The entries of the following table give the net spin moments per atom of 11 crystals of three elements, as computed with PBE in Quantum ESPRESSO. Before these calculations, the structures were relaxed with a different method, PBEsol. The column for the mean atomic mass requires no calculation, as its values are determined by the chemical formula alone.

| crystal | mean atomic mass (u) | net moment per atom (μB) |
|---|---|---|
| Ba3FeN3 (P6_3/m) | 72.8 | 0.0 |
| MnCr2O4 (I4_1md) | 31.8 | 0.0 |
| MnAgF3 (cubic perovskite) | 44.0 | 0.0 |
| SrMnBi2 (I4/mmm) | 140.1 | 0.0 |
| V2FeRu (P4/mmm) | 64.7 | 0.3 |
| LaFeO3 (cubic perovskite) | 48.6 | 0.6 |
| BiFeO3 (R3m) | 62.6 | 0.7 |
| CrGeTe2 (Pnnm) | 95.0 | 1.0 |
| Co2PdPt (C2/m) | 104.8 | 1.1 |
| Fe4SbAs (P4mm) | 70.0 | 1.2 |
| MnFeNi6 (P4/mmm) | 57.9 | 1.2 |

Here the mean atomic mass varies without any evident dependence on the net spin moment per atom.